For 7 crystals of space group I4mm, the minimum optical phonon frequency, elastic constant C12 and volume per atom were calculated with SevenNet-0, using SevenNet, and the results are collected in the following table.

| crystal | min. optical phonon at Γ (cm⁻¹) | C12 (GPa) | volume per atom (Å³) |
|---|---|---|---|
| BaAl2AuGe | 60 | 44 | 23.0 |
| BaAuSi2Ge | 48 | 62 | 22.0 |
| SmMn2AlAs | 104 | 84 | 17.1 |
| CuPt2Mo2 | 63 | 175 | 14.8 |
| CeCdCuO4 | 64 | 147 | 12.9 |
| CaLaAlO4 | 118 | 84 | 12.3 |
| ZrHf2CN2 | 92 | 201 | 12.2 |

Crystals with a higher minimum optical phonon frequency are generally found to have a smaller volume per atom, although the trend is not followed in every case. The trend does not hold for SmMn2AlAs and CeCdCuO4: although SmMn2AlAs has the higher minimum optical phonon frequency of the two (104 cm⁻¹ against 64 cm⁻¹), its volume per atom of 17.1 Å³ is larger than the 12.9 Å³ of CeCdCuO4. Of the crystals listed, CaLaAlO4 has the highest minimum optical phonon frequency (118 cm⁻¹), while BaAuSi2Ge has the lowest minimum optical phonon frequency (48 cm⁻¹). The 3 crystals that contain aluminium have a mean minimum optical phonon frequency of 94 cm⁻¹, whereas the mean for the others is 67 cm⁻¹.